# Calculated mean nearest-neighbour distance and surface energy of films with (111) faces

The mean nearest-neighbour distance and surface energy of 10 films with (111) faces were calculated with MACE-MPA-0 in MACE 0.3.16, and the results are collected in the following table.

| crystal | crystal structure | film | mean nearest-neighbour distance (Å) | surface energy (J/m²) |
|---|---|---|---|---|
| W(111) | bcc | 14.6 Å | 2.684 | 4.00 |
| Mo(111) | bcc | 7.2 Å | 2.602 | 3.25 |
| Pt(111) | fcc | 16.0 Å | 2.810 | 1.67 |
| LuGa3(111) | Cu3Au type | 7.3 Å | 2.894 | 0.91 |
| IrSn2(111) | fluorite | 11.0 Å | 2.757 | 0.72 |
| CeSn3(111) | Cu3Au type | 10.9 Å | 3.225 | 0.66 |
| LiAl3(111) | Cu3Au type | 9.3 Å | 2.802 | 0.62 |
| GdTl3(111) | Cu3Au type | 5.5 Å | 3.277 | 0.52 |
| Na2S(111) | antifluorite | 11.3 Å | 2.823 | 0.31 |
| Te(111) | Pm-3m | 7.3 Å | 3.065 | 0.30 |

Broadly speaking, the crystals with a higher surface energy are those with a smaller mean nearest-neighbour distance, though the link is a tendency rather than a rule. A case that runs against it is LuGa3(111), whose surface energy of 0.91 J/m² exceeds the 0.62 J/m² of LiAl3(111), while its mean nearest-neighbour distance of 2.894 Å is larger than the value for LiAl3(111), 2.802 Å. Likewise, CeSn3(111) has a higher surface energy than Na2S(111) (0.66 J/m² versus 0.31 J/m²), but its mean nearest-neighbour distance is larger, with 3.225 Å for CeSn3(111) compared with 2.823 Å for Na2S(111). The mean nearest-neighbour distance is largest for GdTl3(111), at 3.277 Å, and smallest for Mo(111), at 2.602 Å.